## Band gaps across crystals that contain nitrogen

The rows hold 6 crystals that contain nitrogen. Their band gaps are calculated values, obtained with GLLB-SC in GPAW. The geometries come from an earlier relaxation with r2SCAN+rVV10. Mean atomic masses follow from the formulas. They are not results of the calculations.

```
crystal,structure,mean atomic mass (u),band gap (eV)
GaN,P6_3/mmc,41.9,3.06
Ga2BN3,Amm2,32.0,4.16
Al3B4N7,Cm,15.9,5.35
AlB2N3,Cm,15.1,4.39
BN,Fmm2,12.4,6.09
BN,P6_3/mmc,12.4,6.37
```

The band gap ranges from 3.06 eV for GaN to 6.37 eV for BN (P6_3/mmc). Crystals with a higher mean atomic mass tend to have a smaller band gap. One exception is Al3B4N7. Its mean atomic mass is higher than that of AlB2N3, 15.9 u against 15.1 u. Yet its band gap is larger, 5.35 eV against 4.39 eV.